### Results for crystals of space group Imm2 that contain oxygen: band gap, density, formation energy and shear modulus

Each of the 14 crystals of space group Imm2 that contain oxygen in the table has been treated with PBEsol in the unnamed plane-wave code, and the band gap, density, formation energy and shear modulus given there are the results of these calculations.

```json
[
  {"crystal": "Nb2CO", "band gap (eV)": 0.000, "density (g/cm³)": 8.03, "formation energy (eV/atom)": -1.190, "shear modulus (GPa)": 203.51},
  {"crystal": "SiGe2SnO8", "band gap (eV)": 1.758, "density (g/cm³)": 6.00, "formation energy (eV/atom)": -1.940, "shear modulus (GPa)": 128.06},
  {"crystal": "LuYAl2O6", "band gap (eV)": 4.490, "density (g/cm³)": 6.88, "formation energy (eV/atom)": -3.367, "shear modulus (GPa)": 102.31},
  {"crystal": "Ta2NbWO8", "band gap (eV)": 0.000, "density (g/cm³)": 9.21, "formation energy (eV/atom)": -2.463, "shear modulus (GPa)": 102.22},
  {"crystal": "SiGeSn2O8", "band gap (eV)": 1.677, "density (g/cm³)": 6.20, "formation energy (eV/atom)": -1.914, "shear modulus (GPa)": 97.57},
  {"crystal": "MgZnAl2Ga2O8", "band gap (eV)": 3.508, "density (g/cm³)": 4.90, "formation energy (eV/atom)": -2.448, "shear modulus (GPa)": 89.29},
  {"crystal": "ScGa2InO6", "band gap (eV)": 2.303, "density (g/cm³)": 5.82, "formation energy (eV/atom)": -2.266, "shear modulus (GPa)": 77.96},
  {"crystal": "Sr2Ca2As2O", "band gap (eV)": 0.999, "density (g/cm³)": 4.08, "formation energy (eV/atom)": -1.682, "shear modulus (GPa)": 34.33},
  {"crystal": "MgZn4S3O2", "band gap (eV)": 0.776, "density (g/cm³)": 4.26, "formation energy (eV/atom)": -1.188, "shear modulus (GPa)": 33.87},
  {"crystal": "TiWO4", "band gap (eV)": 0.000, "density (g/cm³)": 5.10, "formation energy (eV/atom)": -2.349, "shear modulus (GPa)": 32.50},
  {"crystal": "NaLi3Cu4O4", "band gap (eV)": 1.402, "density (g/cm³)": 4.07, "formation energy (eV/atom)": -1.100, "shear modulus (GPa)": 29.25},
  {"crystal": "Sr2Ca2Sb2O", "band gap (eV)": 0.781, "density (g/cm³)": 4.45, "formation energy (eV/atom)": -1.633, "shear modulus (GPa)": 28.62},
  {"crystal": "Sr2Ca2Bi2O", "band gap (eV)": 0.718, "density (g/cm³)": 5.72, "formation energy (eV/atom)": -1.539, "shear modulus (GPa)": 25.55},
  {"crystal": "BaSrCa2Sb2O", "band gap (eV)": 0.621, "density (g/cm³)": 4.64, "formation energy (eV/atom)": -1.637, "shear modulus (GPa)": 24.68}
]
```

The table shows a general tendency for the density to rise with the shear modulus, even if individual crystals depart from it. Counter to this trend, the shear modulus of Sr2Ca2As2O (34.33 GPa) is higher than that of Sr2Ca2Bi2O (25.55 GPa), and yet the density of Sr2Ca2As2O (4.08 g/cm³) is lower than that of Sr2Ca2Bi2O (5.72 g/cm³). A further exception is provided by NaLi3Cu4O4 and BaSrCa2Sb2O. Although NaLi3Cu4O4 has the higher shear modulus (29.25 GPa against 24.68 GPa), its density is lower than that of BaSrCa2Sb2O (4.07 g/cm³ against 4.64 g/cm³). Between LuYAl2O6 and Ta2NbWO8, the shear modulus hardly differs (102.31 GPa compared with 102.22 GPa), while the density differs markedly (6.88 g/cm³ compared with 9.21 g/cm³). A mean shear modulus of 28.30 GPa holds for the 4 crystals that contain calcium, and one of 89.65 GPa for all other entries. The highest shear modulus in the table, 203.51 GPa, belongs to Nb2CO, whereas BaSrCa2Sb2O has the lowest, 24.68 GPa.

Band gaps calculated with PBEsol are usually smaller than measured ones.